Calculated shear modulus and minimum optical phonon frequency of crystals of two elements

The following table gives the shear modulus and minimum optical phonon frequency for 14 crystals of two elements. Every entry is the result of a MACE-MPA-0 calculation performed with MACE 0.3.16.

```
crystal     structure  shear modulus (GPa)  min. optical phonon at Γ (cm⁻¹)
Si11Ge             Cm                   52                           104.37
Ge3As4           P31c                   15                            27.63
PtRu9           P-6m2                  189                            51.25
Mg2Pt    antifluorite                   23                           183.39
NiSi2        fluorite                   50                           262.57
Ge3N4            P31c                   80                           114.03
TaW3         P4_2/mmc                   84                            65.32
Ta3W4            C2/m                  104                           131.80
LiAg2           P-62m                   22                            40.84
NbZn2     cubic Laves                   71                           103.96
IrRu7           P-6m2                  213                            66.05
CoAg3            R-3m                   32                            46.88
MnRu3            Pmmm                  152                           104.75
HfNb             C2/m                   27                            66.85
```

Of the crystals in the table, IrRu7 has the highest shear modulus, 213 GPa, and Ge3As4 the lowest, 15 GPa. Between minimum optical phonon frequency and shear modulus the table shows no evident connection.